This data set lists the Fermi velocity and shear modulus of 15 crystals of space group I4/mmm, all calculated with PBEsol in VASP.

\begin{tabular}{lrr}
\hline
crystal & mean Fermi velocity (×10⁵ m/s) & shear modulus (GPa) \\
\hline
Rb & 7.3 & 1 \\
Ba2Hg & 4.3 & 11 \\
CaGe2 & 8.9 & 20 \\
Mg2Ag & 11.8 & 27 \\
HfPt2 & 4.1 & 49 \\
ScAu2 & 5.8 & 54 \\
BePd2 & 8.1 & 76 \\
Cu2Ir & 3.8 & 78 \\
TiGa3 & 5.5 & 83 \\
Cr2In & 2.8 & 89 \\
V2In & 3.4 & 91 \\
Cr2Ga & 2.7 & 107 \\
NbAl3 & 2.9 & 111 \\
VNi3 & 2.7 & 113 \\
VSi2 & 5.0 & 136 \\
\hline
\end{tabular}

The shear modulus ranges from 1 GPa for Rb up to 136 GPa for VSi2. A higher shear modulus mostly goes together with a lower Fermi velocity in this set, with some exceptions. One departure from this trend is BePd2: its shear modulus of 76 GPa is higher than that of Ba2Hg (11 GPa), yet its Fermi velocity, 8.1 ×10⁵ m/s, is higher than the 4.3 ×10⁵ m/s of Ba2Hg. For the 3 crystals that contain vanadium, the mean shear modulus comes to 113 GPa, against 59 GPa for the other entries.